The following table holds results for 7 crystals of space group Pm that contain sulfur, namely their band gaps. These were computed with LDA in GPAW. Before these calculations, the structures had been relaxed with a different method, PBE+D3(BJ). The mean atomic mass follows from the formula of each crystal, so it is known before any calculation is run.

| crystal | mean atomic mass (u) | band gap (eV) |
|---|---|---|
| TaWMo2Se3S5 | 79 | 0.000 |
| Mo2Sn2Se7S | 85 | 0.000 |
| TaW3Se6S2 | 106 | 0.000 |
| Sb2TeSeS | 96 | 0.281 |
| W3MoSe4S4 | 91 | 0.646 |
| W3MoSe6S2 | 99 | 0.762 |
| Sb8Se3S9 | 75 | 0.914 |

In this table, the mean atomic mass and the band gap show no clear relation to each other. Band gaps calculated with LDA are usually smaller than measured ones. These results do not tell whether every crystal listed can actually be made. Some are known only from calculations.